We calculated the change in volume per atom, distance to the site's neighbours and density of states near the Fermi level of 7 gallium-doped crystals with r2SCAN, using the unnamed code, and collect the values below.

| crystal | crystal structure | defect | change in volume (%) | mean distance to neighbours (Å) | DOS within 0.4 eV of the Fermi level (states/eV per atom) |
|---|---|---|---|---|---|
| ThLaPt4Si4 | Cmmm | Ga-doped, cell of 30 atoms | 1.175 | 2.65 | 0.47 |
| Fe3Ge | Cu3Au type | Ga-doped, cell of 32 atoms | -0.439 | 2.59 | 0.46 |
| In | I4/mmm | Ga-doped, cell of 32 atoms | -0.907 | 3.28 | 0.40 |
| MoN | P6_3/mmc | Ga-doped, cell of 32 atoms | 0.503 | 2.29 | 0.37 |
| ScB2 | P6/mmm | Ga-doped, cell of 24 atoms | 4.899 | 2.01 | 0.29 |
| Au | I4/mmm | Ga-doped, cell of 36 atoms | -0.237 | 2.89 | 0.28 |
| TaNb3Al12 | P2/m | Ga-doped, cell of 32 atoms | 0.008 | 2.82 | 0.15 |

The table shows a tendency for the change in volume per atom to drop as the distance to the site's neighbours rises. Compare Ga-doped TaNb3Al12 and Ga-doped Fe3Ge: the distance to the site's neighbours is 2.82 Å for Ga-doped TaNb3Al12 and 2.59 Å for Ga-doped Fe3Ge, while the change in volume per atom is 0.008 % and -0.439 %. Against the tendency, the change in volume per atom of Ga-doped TaNb3Al12 is larger.